## Calculated elastic constant C12 and minimum optical phonon frequency of crystals that contain copper

This brief records the elastic constant C12 and minimum optical phonon frequency calculated for 12 crystals that contain copper. All values came from MACE-MPA-0 calculations run in MACE 0.3.16.

```
crystal     structure  C12 (GPa)  min. optical phonon at Γ (cm⁻¹)
KMnCu3S4        P-43m       35.7                             31.2
Cu2BiCl           R3m       41.2                             35.0
Cu2SeO          P-4m2       49.9                             96.2
MnCd2Cu        P4/mmm       56.6                             84.3
Al7GaCu4          R3m       64.4                             64.7
ZnCd2CuO4        P3m1       87.6                             33.6
AlNiCu2          R-3m       94.0                             92.5
Mn2Ni3Cu3       P-4m2      126.3                            125.7
ZrCu2Au       Heusler      130.4                            103.0
Al2CuRu3       P4/mmm      147.7                            114.7
FeNi4Cu2Pt       P4mm      168.4                            108.3
NbCo2Cu        P4/mmm      243.2                            157.3
```

Across the table, the minimum optical phonon frequency ranged from 31.2 cm⁻¹ for KMnCu3S4 to 157.3 cm⁻¹ for NbCo2Cu. Where the minimum optical phonon frequency was higher, the elastic constant C12 was usually higher too. Cu2SeO and ZnCd2CuO4 went against this tendency. Cu2SeO had the higher minimum optical phonon frequency (96.2 cm⁻¹ against 33.6 cm⁻¹), yet its elastic constant C12 (49.9 GPa) was lower than that of ZnCd2CuO4 (87.6 GPa).